The table lists density of states near the Fermi level and maximum atomic spin moment for 8 aluminium vacancies in crystals that contain nickel. All values were calculated with PBEsol in VASP.

| crystal | crystal structure | defect | DOS within 0.4 eV of the Fermi level (states/eV per atom) | max. spin moment of an atom (μB) |
|---|---|---|---|---|
| Al2NiO4 | spinel | Al vacancy, cell of 27 atoms | 0.31 | 1.8 |
| Al4CoNiRh2 | P4/mmm | Al vacancy, cell of 31 atoms | 0.40 | 0.0 |
| Al4Co2NiIr | Pmm2 | Al vacancy (next to 2 Co, 4 Ir and 2 Ni), cell of 31 atoms | 0.46 | 0.2 |
| Al4CoNi3 | Im-3m | Al vacancy, cell of 31 atoms | 0.53 | 0.6 |
| MnAl2Ni | P4/mmm | Al vacancy, cell of 31 atoms | 0.61 | 2.1 |
| AlNi6Bi | P4/mmm | Al vacancy, cell of 31 atoms | 0.82 | 0.3 |
| AlNi3 | Cu3Au type | Al vacancy, cell of 31 atoms | 1.09 | 0.4 |
| AlCoNiRu | F-43m | Al vacancy, cell of 31 atoms | 1.35 | 1.1 |

Sorting by density of states near the Fermi level does not bring out any clear order in maximum atomic spin moment. Of all entries, the Al vacancy in AlCoNiRu shows the highest density of states near the Fermi level (1.35 states/eV per atom) and the Al vacancy in Al2NiO4 the lowest (0.31 states/eV per atom).